Table of volume per atom, formation energy, Young's modulus and minimum optical phonon frequency, crystals that contain zinc

The table below lists the volume per atom, formation energy, Young's modulus and minimum optical phonon frequency of 8 crystals that contain zinc, calculated with PET-MAD-S 1.6 in UPET.

```json
[
  {"crystal": "ZnIr2Si2 (P-3m1)", "volume per atom (Å³)": 14.61, "formation energy (eV/atom)": -0.5290, "Young's modulus (GPa)": 172.25, "min. optical phonon at Γ (cm⁻¹)": 112.39},
  {"crystal": "CaZn2Cu3 (Cmmm)", "volume per atom (Å³)": 15.55, "formation energy (eV/atom)": -0.2248, "Young's modulus (GPa)": 99.74, "min. optical phonon at Γ (cm⁻¹)": 105.01},
  {"crystal": "Zn2Al3 (Immm)", "volume per atom (Å³)": 15.56, "formation energy (eV/atom)": 0.0377, "Young's modulus (GPa)": 77.18, "min. optical phonon at Γ (cm⁻¹)": 62.73},
  {"crystal": "Mg2ZnCdSe4 (Cm)", "volume per atom (Å³)": 25.95, "formation energy (eV/atom)": -1.1366, "Young's modulus (GPa)": 51.70, "min. optical phonon at Γ (cm⁻¹)": 47.45},
  {"crystal": "Zn5Te4Se (R3m)", "volume per atom (Å³)": 27.35, "formation energy (eV/atom)": -0.6338, "Young's modulus (GPa)": 63.74, "min. optical phonon at Γ (cm⁻¹)": 31.90},
  {"crystal": "Zn5CdTe5S (P3m1)", "volume per atom (Å³)": 28.01, "formation energy (eV/atom)": -0.6011, "Young's modulus (GPa)": 56.83, "min. optical phonon at Γ (cm⁻¹)": 24.34},
  {"crystal": "Mg2Zn3BeTe6 (P3m1)", "volume per atom (Å³)": 29.16, "formation energy (eV/atom)": -0.7023, "Young's modulus (GPa)": 52.50, "min. optical phonon at Γ (cm⁻¹)": 22.80},
  {"crystal": "Ca2ZnBi2 (Ibam)", "volume per atom (Å³)": 29.86, "formation energy (eV/atom)": -0.7879, "Young's modulus (GPa)": 48.70, "min. optical phonon at Γ (cm⁻¹)": 50.77}
]
```

Of the crystals in the table, ZnIr2Si2 has the highest minimum optical phonon frequency (112.39 cm⁻¹) and Mg2Zn3BeTe6 the lowest (22.80 cm⁻¹). On the whole, the minimum optical phonon frequency is lower where the volume per atom is larger, though the tendency is not strict. The tendency does not hold for Ca2ZnBi2 and Zn5Te4Se. Although the volume per atom of Ca2ZnBi2 is larger (29.86 Å³, compared with 27.35 Å³), its minimum optical phonon frequency of 50.77 cm⁻¹ is higher than the 31.90 cm⁻¹ of Zn5Te4Se.